## Density and mean nearest-neighbour distance for a set of crystals of three elements

The density and mean nearest-neighbour distance of 7 crystals of three elements were calculated with MACE-MPA-0 in MACE, and the results are collected in the following table. The mean atomic mass listed in the table is obtained from the formula and does not depend on the calculations.

```json
[
  {"crystal": "BPO4", "structure": "P3_121", "density (g/cm³)": 2.92, "mean atomic mass (u)": 17.63, "mean nearest-neighbour distance (Å)": 1.48},
  {"crystal": "MgGa2N2", "structure": "R-3m", "density (g/cm³)": 5.34, "mean atomic mass (u)": 38.35, "mean nearest-neighbour distance (Å)": 2.08},
  {"crystal": "Sc2Se2S", "structure": "P-6m2", "density (g/cm³)": 3.65, "mean atomic mass (u)": 55.98, "mean nearest-neighbour distance (Å)": 2.63},
  {"crystal": "HfAlC2", "structure": "R-3m", "density (g/cm³)": 8.33, "mean atomic mass (u)": 57.37, "mean nearest-neighbour distance (Å)": 2.24},
  {"crystal": "GaB2Sb3", "structure": "Imm2", "density (g/cm³)": 5.88, "mean atomic mass (u)": 76.10, "mean nearest-neighbour distance (Å)": 2.36},
  {"crystal": "Zr3Hf4Sn", "structure": "Pmm2", "density (g/cm³)": 10.15, "mean atomic mass (u)": 138.29, "mean nearest-neighbour distance (Å)": 3.10},
  {"crystal": "YTaW4", "structure": "F-43m", "density (g/cm³)": 14.88, "mean atomic mass (u)": 167.54, "mean nearest-neighbour distance (Å)": 2.86}
]
```

Mean atomic mass and density are positively correlated in this set: crystals whose mean atomic mass is higher mostly have a higher density. The trend does not hold for Sc2Se2S and MgGa2N2. Although the mean atomic mass of Sc2Se2S, 55.98 u, is higher than that of MgGa2N2, 38.35 u, the density of Sc2Se2S (3.65 g/cm³) is lower than that of MgGa2N2 (5.34 g/cm³).

Compared with MgGa2N2, Sc2Se2S has heavier atoms and yet a lower density. Its atoms take up more room (25.451 Å³ against 11.917 Å³ per atom), and because density equals mean atomic mass over volume per atom, this fully accounts for the result. The density ranges from 2.92 g/cm³ for BPO4 to 14.88 g/cm³ for YTaW4.